# Density of states near the Fermi level and formation energy in a set of crystals that contain copper

Calculations with PBEsol, performed in VASP 6.6.1, provide the density of states near the Fermi level and formation energy of the 8 crystals that contain copper tabulated below. The mean atomic mass in the table is not a calculated result but follows directly from the chemical formula.

<table>
<tr><th>crystal</th><th>structure</th><th>DOS within 0.2 eV of the Fermi level (states/eV per atom)</th><th>formation energy (eV/atom)</th><th>mean atomic mass (u)</th></tr>
<tr><td>MgGaCu2</td><td>I-4m2</td><td>0.308</td><td>−0.09</td><td>55</td></tr>
<tr><td>Ni3CuAg2Sn2</td><td>Pmm2</td><td>0.511</td><td>−0.06</td><td>87</td></tr>
<tr><td>Mg4CuSe5</td><td>I4/mmm</td><td>0.317</td><td>−0.98</td><td>56</td></tr>
<tr><td>Cu2Rh</td><td>Immm</td><td>1.057</td><td>0.10</td><td>77</td></tr>
<tr><td>ZrCuSiAs</td><td>P4/nmm</td><td>0.179</td><td>−0.69</td><td>64</td></tr>
<tr><td>CuAg2BN2</td><td>I4/mmm</td><td>0.407</td><td>0.65</td><td>53</td></tr>
<tr><td>Al3CoCu</td><td>P3m1</td><td>0.277</td><td>−0.41</td><td>41</td></tr>
<tr><td>Zn4Cu2AuRh</td><td>Pmmm</td><td>0.337</td><td>−0.21</td><td>86</td></tr>
</table>

As a rule, though not without exceptions, a higher density of states near the Fermi level is accompanied by a higher formation energy. Against this tendency, Mg4CuSe5 has a higher density of states near the Fermi level than Al3CoCu (0.317 states/eV per atom and 0.277 states/eV per atom) but a lower formation energy (−0.98 eV/atom and −0.41 eV/atom). The crystals CuAg2BN2 and Mg4CuSe5 mark the two ends of the range in formation energy, with 0.65 eV/atom and −0.98 eV/atom, respectively. Not all of these crystals need exist in practice. Calculations of this kind cannot show whether they can be made, and some exist only on paper.